**Distance to the site's neighbours, substitution energy and change in volume per atom across gallium-doped crystals that contain germanium**

Below are 12 gallium-doped crystals that contain germanium. For each one, the table gives distance to the site's neighbours, substitution energy and change in volume per atom. The values come from PET-MAD-S 1.6 calculations in UPET 0.3.1.

| crystal | crystal structure | defect | mean distance to neighbours (Å) | substitution energy (eV) | change in volume (%) |
|---|---|---|---|---|---|
| HfGeO4 | Cmmm | Ga-doped, cell of 24 atoms | 2.0072 | 1.008 | 1.3 |
| Ti8Si7Ge | Fmmm | Ga-doped, cell of 32 atoms | 2.7762 | 0.036 | 0.4 |
| ThGeSe | I4/mmm | Ga-doped, cell of 30 atoms | 2.9910 | 0.525 | 0.2 |
| Si3Ge4 | R3m | Ga-doped, cell of 42 atoms | 2.4103 | 0.076 | 0.1 |
| SiGe2C | P-4m2 | Ga-doped, cell of 32 atoms | 2.3692 | 0.111 | 0.0 |
| YAl2Ge2 | P-3m1 | Ga-doped, cell of 30 atoms | 2.5177 | -0.066 | -0.1 |
| GeSb2Te4 | R-3m | Ga-doped, cell of 28 atoms | 2.9232 | -0.571 | -0.3 |
| Ge4Sn3Te6Se | Cm | Ga-doped, cell of 42 atoms | 3.0925 | -0.376 | -0.3 |
| Si2GeSnC2 | P3m1 | Ga-doped, cell of 24 atoms | 2.3281 | 0.147 | -0.4 |
| Ge2SnTe2Se | Cm | Ga-doped, cell of 24 atoms | 3.0727 | -0.273 | -1.4 |
| SiGe2Sn | P-4m2 | Ga-doped, cell of 32 atoms | 2.4520 | -0.434 | -1.6 |
| Si3Ge3SnC | Pmm2 | Ga-doped, cell of 32 atoms | 2.4279 | -0.781 | -1.9 |

Crystals with a higher substitution energy mostly have a larger change in volume per atom as well. The tendency does not hold for Ga-doped Si2GeSnC2 and Ga-doped Ti8Si7Ge. The substitution energy is 0.147 eV for Ga-doped Si2GeSnC2 and 0.036 eV for Ga-doped Ti8Si7Ge. The change in volume per atom is -0.4 % for Ga-doped Si2GeSnC2 and 0.4 % for Ga-doped Ti8Si7Ge, so smaller for Ga-doped Si2GeSnC2. The highest substitution energy in the table belongs to Ga-doped HfGeO4. The lowest belongs to Ga-doped Si3Ge3SnC. Split the table in two. The 5 crystals that contain tin have a mean substitution energy of -0.343 eV. The rest have a mean of 0.160 eV.